Calculations with SevenNet-0 in SevenNet gave the volume per atom and density of 13 crystals that contain magnesium, which are collected in the table. The mean atomic mass requires no calculation of the kind described here. It is fixed by the formula.

\begin{tabular}{lrrrr}
\hline
crystal & structure & mean atomic mass (u) & volume per atom (Å³) & density (g/cm³) \\
\hline
Mg2Zn3O5 & R-3m & 32.5 & 9.961 & 5.414 \\
MgAl4CdO8 & F-43m & 26.6 & 10.310 & 4.287 \\
Li2MgSiO4 & P-3m1 & 16.3 & 11.017 & 2.454 \\
MgCu2O3 & Imm2 & 33.2 & 11.806 & 4.674 \\
Mg2ZnNiO4 & Pm & 29.6 & 12.193 & 4.029 \\
MgZnO2 & I-42d & 30.4 & 12.369 & 4.084 \\
Mg3Zn4CdO8 & Pm & 35.9 & 12.842 & 4.646 \\
Mg2Mn3AlSe8 & R-3m & 62.3 & 22.843 & 4.529 \\
Mg3CdS4 & P3m1 & 39.2 & 23.871 & 2.727 \\
MgSn3 & Cmmm & 95.1 & 26.177 & 6.033 \\
BaCaMg2Zn2 & Amm2 & 59.5 & 27.062 & 3.649 \\
Mg6Sb3As & R-3m & 58.6 & 27.734 & 3.509 \\
Mg2TeS & R3m & 52.1 & 28.369 & 3.048 \\
\hline
\end{tabular}

The volume per atom ranges from 9.961 Å³ for Mg2Zn3O5 to 28.369 Å³ for Mg2TeS. In general, the mean atomic mass is higher where the volume per atom is larger. One departure from this concerns Mg2TeS and Mg2Mn3AlSe8. Although the volume per atom of Mg2TeS is larger, at 28.369 Å³ against 22.843 Å³, its mean atomic mass is lower, at 52.1 u against 62.3 u.